Calculated minimum direct gaps of crystals that contain zirconium

We calculate the minimum direct gaps of 10 crystals that contain zirconium with PBEsol, using Quantum ESPRESSO 7.5, and collect the values in the table below. A relaxation with PBE precedes these calculations and supplies the crystal structures. The mean atomic mass in the table follows from the formula and is not a calculated result.

```
crystal,structure,mean atomic mass (u),minimum direct gap (eV)
ZrGeO4,P-4m2,38.0,0.9
Zr2NiPtSn2,R3m,112.3,1.0
ZrTiSn2O6,P4mm,47.3,2.3
Zr3HfO8,Pmmm,48.3,3.3
ZrO2,P4_2/mnm,41.1,3.5
ZrHfO4,C2/m,55.6,3.6
MgZrAl2O6,R32,26.5,3.7
Ca2ZrHfO6,P4/mmm,44.6,3.7
ZrHf3O8,Amm2,62.9,4.5
ZrHfSi2O8,I-4m2,37.8,5.0
```

The largest minimum direct gap belongs to ZrHfSi2O8 (5.0 eV), the smallest to ZrGeO4 (0.9 eV). In this table, the minimum direct gap and the mean atomic mass show no clear relation.